## Crystals of space group P6_3/mmc that contain oxygen: mean nearest-neighbour distance and density

This table collects 10 crystals of space group P6_3/mmc that contain oxygen together with their mean nearest-neighbour distance and density. The values come from calculations with rev-vdW-DF2, run in CP2K. The mean atomic mass is worked out from the formula, not from the calculations.

| crystal | mean atomic mass (u) | mean nearest-neighbour distance (Å) | density (g/cm³) |
|---|---|---|---|
| LiO | 11.5 | 1.81 | 2.32 |
| AlCuO2 | 30.6 | 1.90 | 4.99 |
| GaCuO2 | 41.3 | 1.91 | 6.03 |
| CuScO2 | 35.1 | 1.92 | 4.52 |
| InCuO2 | 52.6 | 1.95 | 6.12 |
| WO2 | 71.9 | 2.04 | 10.44 |
| KO | 27.5 | 2.15 | 2.56 |
| RbO | 50.7 | 2.23 | 4.02 |
| CsO | 74.5 | 2.33 | 4.85 |
| BaO | 76.7 | 2.65 | 4.93 |

- The mean nearest-neighbour distance runs from 1.81 Å for LiO up to 2.65 Å for BaO.
- As a general tendency, the mean nearest-neighbour distance is larger where the mean atomic mass is higher.
- Here is one case that does not fit: the mean atomic mass is 41.3 u for GaCuO2 and 27.5 u for KO, while the mean nearest-neighbour distance is 1.91 Å for GaCuO2 and 2.15 Å for KO, so GaCuO2 has the smaller mean nearest-neighbour distance of the two.